# Results for crystals of space group P4/nmm: densities

This table gives the densities of 8 crystals of space group P4/nmm. The values are results of calculations with PBE in VASP 6.6.1. The mean atomic mass in the table was not computed. It is fixed by the chemical formula. With PBE, calculated volumes are usually a little larger than measured ones, and densities a little lower.

```
crystal  density (g/cm³)  mean atomic mass (u)
Ga2As                5.9                    71
TaPb                12.8                   194
Se                   4.2                    79
TaOF                12.0                    72
Si2P                 2.9                    29
NbP                  6.3                    62
Ca2Ti                2.2                    43
ScAlN2               4.1                    25
```

Of all entries, TaPb has the highest density (12.8 g/cm³). At the other end stands Ca2Ti, with 2.2 g/cm³. On the whole, the density is higher where the mean atomic mass is higher. This is a tendency, not a law. Se is an exception. Its mean atomic mass is higher than that of NbP (79 u against 62 u). Yet its density, 4.2 g/cm³, is lower than that of NbP, 6.3 g/cm³. Se has the heavier atoms, yet it is the less dense of the two. The reason is the room its atoms occupy. Its volume per atom is 30.9 Å³, against 16.4 Å³ for NbP. Density is mean atomic mass over volume per atom, so the larger volume decides the matter. In mean atomic mass, Ga2As and TaOF are nearly alike, at 71 u and 72 u. In density they differ clearly, at 5.9 g/cm³ and 12.0 g/cm³.